### Crystals of space group Pnma that contain arsenic: lattice parameter b and volume per atom

This section reports the lattice parameter b and volume per atom of 8 crystals of space group Pnma that contain arsenic. The values were computed at the r2SCAN level using VASP. Mean atomic masses are taken from the formula of each crystal.

| crystal | b (Å) | volume per atom (Å³) | mean atomic mass (u) |
|---|---|---|---|
| AuAsS | 3.8691 | 22.7 | 101.32 |
| RuAs | 3.3715 | 15.2 | 88.00 |
| ZrAs2 | 3.7086 | 19.2 | 80.36 |
| AgAsS | 3.8660 | 23.4 | 71.62 |
| CoAs | 3.4356 | 13.1 | 66.93 |
| ZnAsS | 3.6822 | 22.6 | 57.45 |
| CuAsS | 3.7698 | 19.3 | 56.84 |
| CuAsO | 3.5224 | 14.8 | 51.49 |

The lattice parameter b and the volume per atom tend to increase together. The tendency does not hold for AuAsS and AgAsS. Of the two, AuAsS has the larger lattice parameter b, at 3.8691 Å compared with 3.8660 Å. Its volume per atom, however, is smaller: 22.7 Å³ compared with 23.4 Å³. In the sequence CuAsS 3.7698 Å, AgAsS 3.8660 Å, AuAsS 3.8691 Å, each replacement down the group raises the lattice parameter b. A mean lattice parameter b of 3.7968 Å is found for the 4 crystals that contain sulfur. The rest of the table gives a mean of 3.5095 Å.